For 6 crystals that contain germanium, the table gives the bulk modulus, Young's modulus, band gap and density. These values come from calculations with PBEsol, carried out in Quantum ESPRESSO.

\begin{tabular}{lrrrr}
\hline
crystal & bulk modulus (GPa) & Young's modulus (GPa) & band gap (eV) & density (g/cm³) \\
\hline
Li2MgGeO4 (C2/m) & 113.20 & 177.10 & 3.523 & 4.120 \\
Sr6GeO8 (Fm-3m) & 96.43 & 143.84 & 1.741 & 4.876 \\
GeSn (Pmma) & 52.13 & 70.05 & 0.000 & 5.569 \\
ZrGeC2 (R3m) & 150.63 & 114.89 & 1.109 & 5.541 \\
SiGe (P-6m2) & 81.57 & 137.24 & 0.258 & 3.942 \\
Li3Ge (Fm-3m) & 34.69 & 61.31 & 0.000 & 2.658 \\
\hline
\end{tabular}

The Young's modulus and the band gap tend to move together. A higher Young's modulus usually comes with a larger band gap, but not in every case. One exception is SiGe compared with ZrGeC2. Although the Young's modulus of SiGe is higher, at 137.24 GPa against 114.89 GPa, its band gap of 0.258 eV is smaller than the 1.109 eV of ZrGeC2.